# Calculated substitution energy, change in volume per atom and distance to the site's neighbours of point defects in crystals that contain indium

The table below lists the substitution energy, change in volume per atom and distance to the site's neighbours of 15 point defects in crystals that contain indium, all calculated with PET-OMat-S in UPET 0.3.1.

```
crystal     crystal structure                                                              defect  substitution energy (eV)  change in volume (%)  mean distance to neighbours (Å)
GaIn2BiP2                P3m1                                          Si-doped, cell of 24 atoms                      0.15                -3.575                             2.47
NaInSe2                  R-3m                                          Si-doped, cell of 28 atoms                      1.28                -1.830                             2.56
Al2GaInSb4                 Pm                                          Ge-doped, cell of 32 atoms                      0.76                 0.580                             2.74
In2S3                    R-3c                                          Te-doped, cell of 40 atoms                      0.96                 1.875                             2.87
YScInN3                  P3m1                                          Sn-doped, cell of 24 atoms                      5.00                 1.330                             2.33
In2CoAu2                 P3m1                                          Cu-doped, cell of 30 atoms                      0.33                -1.298                             2.84
GaInSbAs                  R3m                                           S-doped, cell of 28 atoms                     -1.11                -2.073                             2.62
Al3InAs3P                  Cm                                          Sn-doped, cell of 32 atoms                      0.66                 0.202                             2.65
In4SbAsP2                  Cm                                          Sn-doped, cell of 32 atoms                      0.71                -0.040                             2.81
GaIn3As4                  R3m                                          Al-doped, cell of 32 atoms                     -0.28                -0.169                             2.56
Ga4In3P7                   Cm                                          Al-doped, cell of 28 atoms                     -0.84                -1.682                             2.39
In3SbP2                  P3m1                                           S-doped, cell of 24 atoms                     -0.95                -2.029                             2.69
CuInS2               P6_3/mmc                                          Zn-doped, cell of 32 atoms                      0.81                -1.484                             2.57
Sc2InN3                 P-3m1  Hg-doped, +3% biaxial strain in the (0001) plane, cell of 24 atoms                      3.06                 0.319                             2.44
Ti3In                P6_3/mmc                                          Zn-doped, cell of 24 atoms                      0.25                -1.616                             2.90
```

On the whole, the substitution energy and the change in volume per atom go up together: a higher substitution energy tends to come with a larger change in volume per atom. Si-doped NaInSe2 and Sn-doped Al3InAs3P go the other way. Although the substitution energy of Si-doped NaInSe2 (1.28 eV) is higher than that of Sn-doped Al3InAs3P (0.66 eV), the change in volume per atom of Si-doped NaInSe2 (-1.830 %) is smaller than that of Sn-doped Al3InAs3P (0.202 %). The highest substitution energy in the table belongs to Sn-doped YScInN3 (5.00 eV), the lowest substitution energy to S-doped GaInSbAs (-1.11 eV). All defects here are neutral. Their energies assume that atoms are exchanged with the pure elements.